**A comparison of change in volume per atom and distance to the site's neighbours for point defects in crystals that contain lanthanum**

Using SevenNet-0 in SevenNet, the change in volume per atom and distance to the site's neighbours were calculated for 11 point defects in crystals that contain lanthanum, and these values make up the table below.

| crystal | crystal structure | defect | change in volume (%) | mean distance to neighbours (Å) |
|---|---|---|---|---|
| LaAuGe | P6_3mc | 12.5% Al | −0.3 | 2.558 |
| LaSeBr | Pnma | 12.5% S | −0.7 | 3.367 |
| LaNbInC | P6_3mc | 12.5% Al | −0.9 | 3.390 |
| LaGdSO2 | P3m1 | 16.7% F | 0.9 | 2.512 |
| LaSc2RuO6 | R3 | Sn-doped, cell of 40 atoms | 1.2 | 2.130 |
| LaYP2O8 | I-4m2 | 25% Ge | 3.7 | 1.768 |
| La2O3 | C2/m | 16.7% Ba, −4.5% biaxial strain in the (11-20) plane | 6.0 | 2.766 |
| LaIrGe3 | I4mm | 16.7% Ga | 0.1 | 2.629 |
| LaRu2Si2 | I4/mmm | Sb-doped, cell of 25 atoms | 2.9 | 2.625 |
| La2InRu6Si3 | Pmm2 | Lu-doped, cell of 24 atoms | −2.7 | 3.484 |
| LaMnSi2 | Cmcm | Ce-doped, −1% biaxial strain in the (010) plane, cell of 32 atoms | −0.7 | 3.167 |

Of all the crystals in the table, Lu-doped La2InRu6Si3 has the largest distance to the site's neighbours at 3.484 Å, while LaYP2O8 with 25% Ge has the smallest distance to the site's neighbours at 1.768 Å. In most cases, the crystals with a larger distance to the site's neighbours are the ones whose change in volume per atom is smaller, so the two properties tend to change in opposite directions.

Not all crystals fit this pattern, as the case of La2O3 with 16.7% Ba and LaGdSO2 with 16.7% F shows: the distance to the site's neighbours of La2O3 with 16.7% Ba is larger (2.766 Å against 2.512 Å), while its change in volume per atom is larger (6.0 % against 0.9 %). Taking only the 4 crystals that contain oxygen, the mean distance to the site's neighbours is 2.294 Å, while for the remaining crystals it is 3.031 Å.